# Computed mean nearest-neighbour distance and band gap of films with (100) faces that contain oxygen

Calculations with PBEsol, run in the unnamed plane-wave code, gave the mean nearest-neighbour distance and band gap of 20 films with (100) faces that contain oxygen, which are listed in the table.

```
crystal           crystal structure                    film  mean nearest-neighbour distance (Å)  band gap (eV)
Sr2Ca2BiSbO(100)               I4mm                   7.1 Å                                 2.72            0.0
HfVO4(100)                     P2_1                   4.8 Å                                 1.89            0.2
Mg3Zn2O5(100)                  C2/m                   8.6 Å                                 1.98            0.0
TaMoO4(100)                    Cmmm                  13.9 Å                                 1.96            0.0
Li2ScInO4(100)                I-4m2                   4.2 Å                                 2.09            2.5
TiO2(100)                      Pbcn                  11.3 Å                                 1.84            2.5
Al2In2S5O(100)                   C2                   4.5 Å                                 2.26            0.7
Li3SbO4(100)                 I4/mmm                   6.2 Å                                 1.98            1.6
Sr2ZrTiO6(100)                 I4/m                   8.4 Å                                 2.04            3.0
CaSO4(100)                     Cmcm                   3.5 Å                                 1.63            5.2
SnSiO4(100)                     I-4                   5.3 Å                                 1.70            2.5
MgBi2O6(100)               P4_2/mnm                   4.9 Å                                 2.03            0.8
GaInO3(100)                    C2/m                  12.7 Å                                 1.91            1.8
Sr2TiO4(100)                 I4/mmm                   9.7 Å                                 2.08            1.9
Sr2Ca2Bi2O(100)                Imm2                  12.0 Å                                 2.71            0.0
Zr5Ti5S2O18(100)                  –  10 Å, S at the surface                                 1.96            2.4
Bi2SO2(100)                    Pnnm                   7.6 Å                                 2.28            1.6
Ba2Cu3O5(100)                  Cmmm                   5.9 Å                                 2.01            0.0
Ba2ZrO4(100)                 I4/mmm                   8.3 Å                                 2.21            2.9
VO2(100)                   P4_2/mnm                   6.8 Å                                 1.82            0.0
```

Of the crystals in the table, Sr2Ca2BiSbO(100) had the largest mean nearest-neighbour distance, at 2.72 Å, and CaSO4(100) the smallest mean nearest-neighbour distance, at 1.63 Å. The mean nearest-neighbour distance did not follow the band gap in any clear way across these crystals.